We ran PET-OMat-S calculations in UPET 0.3.1 for 7 crystals of space group I4mm. The table shows the resulting density and mean nearest-neighbour distance. The mean atomic mass follows directly from each formula.

```
crystal,mean atomic mass (u),density (g/cm³),mean nearest-neighbour distance (Å)
SrLaGaO4,51,6.24,2.13
BaSrRhO4,56,6.23,2.19
Zr2HfCN2,67,9.03,2.29
Ta4Se3SN4,87,10.48,2.35
SrPt2BiP,144,10.50,2.68
TiCu2AgW,93,10.52,2.71
Cs2SnICl5,77,3.40,2.83
```

Crystals with a higher density mostly have a higher mean atomic mass as well. An example against the trend: SrLaGaO4 has a density of 6.24 g/cm³, Cs2SnICl5 one of 3.40 g/cm³. The mean atomic mass of SrLaGaO4 is 51 u, which is lower than 77 u for Cs2SnICl5. Density is the mean atomic mass divided by the volume per atom. For Cs2SnICl5, the mean atomic mass is larger than for SrLaGaO4. But the volume per atom is also larger: 37.394 Å³ against 13.688 Å³. That difference in volume is why Cs2SnICl5 ends up less dense. The highest density in the table belongs to TiCu2AgW, at 10.52 g/cm³. The lowest belongs to Cs2SnICl5, at 3.40 g/cm³.